The table lists the gap between filled and empty levels and outward shift of the neighbours of 7 point defects in crystals that contain lead. All values were calculated with HSE06 in the unnamed code.

| crystal | crystal structure | defect | gap between filled and empty levels (eV) | mean outward shift of neighbours (Å) |
|---|---|---|---|---|
| Sn3Pb3Te4Se2 | P-1 | Se-on-Sn antisite (site 2 of 2), cell of 36 atoms | 0.5 | 0.07 |
| Pb6Te2Se3S | C2/m | Se-on-Pb antisite (site 2 of 2), cell of 36 atoms | 1.0 | 0.05 |
| Mg2SnPbSe4 | Pmm2 | Pb-on-Sn antisite, cell of 32 atoms | 1.3 | 0.03 |
| Pb7TeSeS5 | R3m | S vacancy (site 2 of 5), cell of 41 atoms | 0.4 | -0.07 |
| K2Ge2Pb2O7 | P-3 | O vacancy (2-fold site), cell of 25 atoms | 4.0 | -0.46 |
| CaHf2PbO6 | Imm2 | O vacancy (site 1 of 3), cell of 39 atoms | 1.8 | 0.12 |
| PbTiO3 | P2_1/m | Pb vacancy, cell of 29 atoms | 2.2 | 0.20 |

Of all entries, the Pb vacancy in PbTiO3 shows the largest outward shift of the neighbours (0.20 Å). The smallest outward shift of the neighbours belongs to the O vacancy in K2Ge2Pb2O7 (-0.46 Å). No clear link between gap between filled and empty levels and outward shift of the neighbours appears here.